# Table of density of states near the Fermi level, maximum atomic spin moment and degree of spin polarisation near the Fermi level for crystals that contain manganese

Calculated here with rVV10 in VASP: density of states near the Fermi level, maximum atomic spin moment and degree of spin polarisation near the Fermi level of 6 crystals that contain manganese, one row per crystal. The geometries used here come from an earlier relaxation with PBE. For reference, the mean atomic mass is read off the formula rather than calculated.

\begin{tabular}{lrrrrr}
\hline
crystal & structure & DOS within 0.2 eV of the Fermi level (states/eV per atom) & max. spin moment of an atom (μB) & mean atomic mass (u) & degree of spin polarisation (\%) \\
\hline
MnP & Pnma & 0.6 & 1.455 & 43.0 & 47.7 \\
Mn2FeGe & Ama2 & 0.8 & 1.647 & 59.6 & 10.4 \\
LaMnSi & P4/nmm & 0.7 & 1.896 & 74.0 & 58.5 \\
MnPtO4 & Cmmm & 0.3 & 2.625 & 52.3 & 18.0 \\
MnAs & NiAs type & 0.7 & 2.798 & 64.9 & 20.4 \\
Mn3Co3Pt2 & P4mm & 1.2 & 3.362 & 91.5 & 28.3 \\
\hline
\end{tabular}

There is a general tendency for a higher mean atomic mass to come with a higher density of states near the Fermi level. Compared with Mn2FeGe, LaMnSi has a higher mean atomic mass, 74.0 u against 59.6 u, and nevertheless a lower density of states near the Fermi level, 0.7 states/eV per atom against 0.8 states/eV per atom.